This file holds bulk modulus and maximum zone-centre phonon frequency without LO shift for 8 crystals that contain lead. The values come from LDA calculations run in CP2K 2026.2. The mean atomic mass is not a calculated result. It follows from the formula.

| crystal | bulk modulus (GPa) | max. phonon at Γ, no LO shift (cm⁻¹) | mean atomic mass (u) |
|---|---|---|---|
| YPb3 (Cu3Au type) | 62.11 | 128.7 | 177.63 |
| SnPb3Te4 (Pm-3m) | 49.30 | 86.3 | 156.34 |
| SnPb3Se4 (Pm-3m) | 60.57 | 101.6 | 132.02 |
| SnPb3S4 (Pm-3m) | 66.38 | 137.8 | 108.57 |
| Si5Pb3 (Amm2) | 60.73 | 443.3 | 95.25 |
| SiGe2Pb (Pmm2) | 62.08 | 352.9 | 95.14 |
| Si5Sn2Pb (P-42m) | 69.81 | 433.2 | 73.13 |
| Ca6PbBiN2 (Fm-3m) | 59.57 | 408.8 | 68.47 |

Crystals with a higher maximum zone-centre phonon frequency without LO shift mostly have a lower mean atomic mass. There are exceptions. One exception is Si5Pb3. It has a higher maximum zone-centre phonon frequency without LO shift than Ca6PbBiN2 (443.3 cm⁻¹ against 408.8 cm⁻¹), but its mean atomic mass is higher (95.25 u against 68.47 u). Mean maximum zone-centre phonon frequency without LO shift: 409.8 cm⁻¹ for the 3 crystals that contain silicon, 172.6 cm⁻¹ for the others. In the series SnPb3S4 137.8 cm⁻¹, SnPb3Se4 101.6 cm⁻¹, SnPb3Te4 86.3 cm⁻¹, one element moves down its group. The maximum zone-centre phonon frequency without LO shift falls at each step. The maximum zone-centre phonon frequency without LO shift is highest for Si5Pb3 and lowest for SnPb3Te4. The values are 443.3 cm⁻¹ and 86.3 cm⁻¹.